For 13 crystals that contain arsenic, the volume per atom, formation energy and density were calculated with SIESTA at the PBE+D3(BJ) level and are given in the table. Values of the mean atomic mass follow from the composition and were not obtained from the calculations.

| crystal | structure | volume per atom (Å³) | mean atomic mass (u) | formation energy (eV/atom) | density (g/cm³) |
|---|---|---|---|---|---|
| KSr2AsBr2 | P-6m2 | 33.516 | 74.8 | -1.842 | 3.708 |
| Al8As3P5 | Pm | 21.457 | 37.2 | -0.518 | 2.880 |
| Ga4InAs5 | R3m | 24.584 | 76.8 | -0.287 | 5.190 |
| Al2Ga2As3P | Cm | 22.550 | 56.1 | -0.398 | 4.134 |
| Al4Sb3As | P-43m | 27.793 | 68.5 | -0.159 | 4.093 |
| Al7SbAs2P4 | Cm | 22.266 | 41.7 | -0.454 | 3.113 |
| AlInAs2 | F-43m | 25.916 | 72.9 | -0.297 | 4.672 |
| Ga4As3P | Pm | 22.701 | 66.8 | -0.329 | 4.888 |
| GaIn3Sb2As2 | Pmm2 | 30.683 | 100.9 | -0.116 | 5.463 |
| In2AsP | R3m | 27.494 | 83.9 | -0.189 | 5.066 |
| Al3Ga3Sb4As2 | Cm | 27.215 | 77.2 | -0.163 | 4.713 |
| Al2Ga2As3N | Cm | 19.829 | 54.0 | -0.350 | 4.524 |
| Mg2AsCl | P3m1 | 22.842 | 39.7 | -1.139 | 2.889 |

The density is highest for GaIn3Sb2As2 (5.463 g/cm³) and lowest for Al8As3P5 (2.880 g/cm³). Crystals with a higher density mostly also have a higher mean atomic mass. One exception is Ga4As3P. Its density is higher than that of KSr2AsBr2 (4.888 g/cm³ against 3.708 g/cm³), but its mean atomic mass, 66.8 u, is lower than that of KSr2AsBr2, 74.8 u. Each atom in KSr2AsBr2 takes up 33.516 Å³, compared with 22.701 Å³ in Ga4As3P. This is why KSr2AsBr2 has the lower density despite its heavier atoms. The 4 crystals that contain indium have a mean density of 5.098 g/cm³. For the others, the mean is 3.882 g/cm³.